Listed below are 9 point defects in crystals that contain molybdenum with their density of states near the Fermi level and defect formation energy, all calculated with rev-vdW-DF2 in CP2K.

| crystal | crystal structure | defect | DOS within 0.4 eV of the Fermi level (states/eV per atom) | defect formation energy (eV) |
|---|---|---|---|---|
| PtMoTe4 | P-6m2 | Te vacancy (next to 3 Mo), cell of 23 atoms | 0.590 | 3.1 |
| TaMoSe2S2 | P-6m2 | Ta interstitial, cell of 25 atoms | 0.287 | 0.5 |
| ReMoSn2S8 | Pmm2 | Re-on-Sn antisite (site 1 of 2), cell of 24 atoms | 0.301 | -0.8 |
| NbMoTe4 | P-6m2 | H interstitial, cell of 25 atoms | 0.328 | -0.9 |
| NbMoTeSe3 | P3m1 | Mo vacancy, cell of 23 atoms | 0.852 | 4.7 |
| TaMoS4 | P-6m2 | Mo-on-S antisite (next to 3 Mo), cell of 24 atoms | 0.422 | 4.2 |
| NbW2MoS8 | Pmm2 | W vacancy (site 1 of 2), cell of 23 atoms | 0.582 | 6.2 |
| NbMoSe4 | P-6m2 | Mo-on-Nb antisite, cell of 24 atoms | 0.324 | 0.6 |
| NbMoTe2Se2 | P-6m2 | Mo vacancy, cell of 23 atoms | 0.667 | 2.5 |

The Mo vacancy in NbMoTeSe3 has the highest density of states near the Fermi level in the table, at 0.852 states/eV per atom, and the Ta interstitial in TaMoSe2S2 the lowest, at 0.287 states/eV per atom. As a rule, though not always, the entries with a higher defect formation energy also show a higher density of states near the Fermi level. The Ta interstitial in TaMoSe2S2 and the H interstitial in NbMoTe4 run against this tendency: the Ta interstitial in TaMoSe2S2 has the higher defect formation energy of the two (0.5 eV against -0.9 eV), yet its density of states near the Fermi level is lower (0.287 states/eV per atom against 0.328 states/eV per atom). Averaged over the 4 crystals that contain tellurium, the density of states near the Fermi level is 0.609 states/eV per atom. For the rest, it is 0.383 states/eV per atom.

Each defect is neutral, and its energy assumes atoms exchanged with the pure elements.